### Density, minimum direct gap and volume per atom of crystals that contain aluminium

Below are the density, minimum direct gap and volume per atom of 18 crystals that contain aluminium. The values come from SCAN calculations done in GPAW, not from measurement. The column with the mean atomic mass needs no calculation, since the formula fixes it.

| crystal | density (g/cm³) | minimum direct gap (eV) | volume per atom (Å³) | mean atomic mass (u) |
|---|---|---|---|---|
| LiAlO2 (P3m1) | 2.7 | 2.74 | 9.98 | 16.5 |
| AlN (rock salt) | 4.1 | 6.49 | 8.23 | 20.5 |
| AlN (zinc blende) | 3.3 | 4.88 | 10.44 | 20.5 |
| AlF3 (ReO3 type) | 3.0 | 9.46 | 11.57 | 21.0 |
| ScAlN2 (P-4m2) | 3.4 | 3.35 | 12.32 | 25.0 |
| Sc2AlN3 (P-3m1) | 4.3 | 2.35 | 10.31 | 26.5 |
| AlCuO2 (P6_3/mmc) | 5.1 | 2.79 | 9.94 | 30.6 |
| GaAlN2 (P4/mmm) | 5.8 | 2.66 | 8.90 | 31.2 |
| GaAlP2 (P2/m) | 3.2 | 0.99 | 20.79 | 39.7 |
| Al3InP4 (P-43m) | 3.1 | 2.05 | 21.57 | 40.0 |
| Al2Ga2AsP3 (Amm2) | 3.6 | 1.76 | 21.04 | 45.2 |
| AlGaIn2N4 (P3m1) | 6.0 | 0.97 | 13.19 | 47.8 |
| AlAs (zinc blende) | 3.7 | 2.54 | 22.84 | 51.0 |
| GaAlAs2 (P2/m) | 4.4 | 0.42 | 23.39 | 61.6 |
| GaAlAs2 (R3m) | 4.5 | 1.21 | 22.83 | 61.6 |
| AlInAsP (Pmm2) | 4.3 | 1.51 | 23.99 | 61.9 |
| AlGaSbAs (R3m) | 4.8 | 0.78 | 25.63 | 73.3 |
| TiAlIrRu (F-43m) | 11.1 | 0.69 | 13.72 | 92.0 |

The largest volume per atom belongs to AlGaSbAs, at 25.63 Å³. The smallest belongs to AlN (rock salt), at 8.23 Å³. As a rule, the volume per atom tends to be larger where the mean atomic mass is higher. An example that does not fit is TiAlIrRu, whose mean atomic mass (92.0 u) is higher than that of AlAs (51.0 u), although its volume per atom (13.72 Å³) is smaller than that of AlAs (22.84 Å³). Comparing GaAlN2 with AlN (zinc blende) gives another case of this kind. The mean atomic mass is higher for GaAlN2, 31.2 u against 20.5 u for AlN (zinc blende), but the volume per atom of GaAlN2, at 8.90 Å³, is smaller than the 10.44 Å³ found for AlN (zinc blende). The 6 crystals that contain arsenic have a mean volume per atom of 23.29 Å³, the others one of 12.58 Å³.